Results for crystals of space group P-6m2: effective electron mass and band gap

For 6 crystals of space group P-6m2, the effective electron mass and band gap were calculated with optB86b-vdW, using VASP, and are collected in the table below.

| crystal | electron mass (mₑ) | band gap (eV) |
|---|---|---|
| Ca2ZnO3 | 0.34 | 1.46 |
| AlBPN | 0.22 | 0.83 |
| InBPN | 0.25 | 0.47 |
| GaBPN | 0.24 | 0.88 |
| Li6AsP | 0.29 | 0.65 |
| GaInS2 | 0.16 | 1.00 |

Sorting the crystals by effective electron mass leaves the band gap without any clear order, so the two appear unrelated in this set. With 1.46 eV, the band gap of Ca2ZnO3 is the largest in the table. The band gap of InBPN, 0.47 eV, is the smallest. Among the crystals, 3 contain boron. Their mean band gap is 0.73 eV, while the other crystals have a mean of 1.04 eV. Along the series AlBPN 0.83 eV, GaBPN 0.88 eV, InBPN 0.47 eV, where one element moves down its group, the band gap does not change in one direction throughout.